# Mean nearest-neighbour distance, formation energy and band gap of crystals that contain tellurium

Given below are mean nearest-neighbour distance, formation energy and band gap of 8 crystals that contain tellurium, as calculated with LDA using VASP. The mean atomic mass column is fixed by composition and is not a result of the calculations.

```
crystal              mean atomic mass (u)  mean nearest-neighbour distance (Å)  formation energy (eV/atom)  band gap (eV)
TiZnTeO6 (Cm)                          37                                 1.86                      −2.029            1.6
Cd4Te3S (Pmm2)                        108                                 2.65                      −0.416            0.4
Cd4TeSe3 (Cm)                         102                                 2.63                      −0.478            0.3
GaIn3Te2Se2 (Cm)                      103                                 2.62                      −0.355            0.2
Ti3TaTe8 (P-3m1)                      112                                 2.73                      −0.624            0.0
Hg3Sn2TeSe4 (I4mm)                    128                                 2.83                      −0.236            0.0
HgZnTe2 (R3m)                         130                                 2.65                      −0.244            0.0
Ge2SnTeSe2 (I4/mmm)                    92                                 2.75                      −0.161            0.0
```

Where the mean nearest-neighbour distance is larger, the band gap is usually smaller. The trend is not followed by Cd4Te3S and GaIn3Te2Se2. The mean nearest-neighbour distance of Cd4Te3S is larger (2.65 Å, against 2.62 Å for GaIn3Te2Se2), while the band gap of Cd4Te3S, at 0.4 eV, is larger than the 0.2 eV of GaIn3Te2Se2.